**Calculated elastic constant C11 and Debye temperature of crystals that contain platinum**

Listed here are 13 crystals that contain platinum with their elastic constant C11 and Debye temperature. The values come from calculations with MACE-MPA-0, run in MACE.

| crystal | C11 (GPa) | elastic Debye temperature (K) |
|---|---|---|
| PtPb (NiAs type) | 100 | 159 |
| PtP2 (Pa-3) | 392 | 455 |
| Co2PtRh (P3m1) | 389 | 368 |
| InCuPt (half-Heusler) | 111 | 118 |
| FeCo6Pt7 (P4/mmm) | 423 | 369 |
| Fe2Co2Pt (R3m) | 336 | 355 |
| Fe2Ni9Pt (P4/mmm) | 293 | 459 |
| Co2Ni9Pt (P4/mmm) | 313 | 468 |
| Al5Co2PtRu2 (P4mm) | 300 | 489 |
| ScPtSb (half-Heusler) | 169 | 278 |
| LuPtBi (half-Heusler) | 161 | 179 |
| Al2CoPt (P4/mmm) | 299 | 377 |
| PtS (P4_2/mmc) | 161 | 209 |

- Of the crystals listed, Al5Co2PtRu2 has the highest Debye temperature, 489 K, and InCuPt the lowest, 118 K.
- The elastic constant C11 and the Debye temperature mostly rise together in this table.
- Against the trend, FeCo6Pt7 combines a higher elastic constant C11 than Al5Co2PtRu2 (423 GPa versus 300 GPa) with a lower Debye temperature (369 K versus 489 K).
- Another exception is formed by Co2PtRh and Fe2Ni9Pt, since Co2PtRh combines the higher elastic constant C11 (389 GPa, versus 293 GPa for Fe2Ni9Pt) with a Debye temperature that is lower (368 K, versus 459 K).
- The 6 crystals that contain cobalt have a mean Debye temperature of 404 K. The others average 265 K.